Here we look at 8 crystals of space group I-4. For each one, the lattice parameter c and density were computed with PBE+D4, using CP2K, and the results are collected in the table.

```json
[
  {"crystal": "Ga4As2PN", "c (Å)": 10.514, "density (g/cm³)": 5.227},
  {"crystal": "Al4As2PN", "c (Å)": 10.373, "density (g/cm³)": 3.448},
  {"crystal": "Li2CdSiSe4", "c (Å)": 11.115, "density (g/cm³)": 4.083},
  {"crystal": "In2CdTe4", "c (Å)": 12.488, "density (g/cm³)": 5.776},
  {"crystal": "ZnIn2Se4", "c (Å)": 11.549, "density (g/cm³)": 5.395},
  {"crystal": "In4As2PN", "c (Å)": 11.435, "density (g/cm³)": 5.610},
  {"crystal": "Tl2CdTe4", "c (Å)": 12.801, "density (g/cm³)": 6.818},
  {"crystal": "Ga2CdTe4", "c (Å)": 11.861, "density (g/cm³)": 5.712}
]
```

A crystal with a higher density will, more often than not, also have a larger lattice parameter c. Ga4As2PN and Li2CdSiSe4 run against this tendency. Ga4As2PN has the higher density of the two (5.227 g/cm³ and 4.083 g/cm³), while its lattice parameter c is smaller (10.514 Å and 11.115 Å). The highest density belongs to Tl2CdTe4 (6.818 g/cm³), the lowest to Al4As2PN (3.448 g/cm³).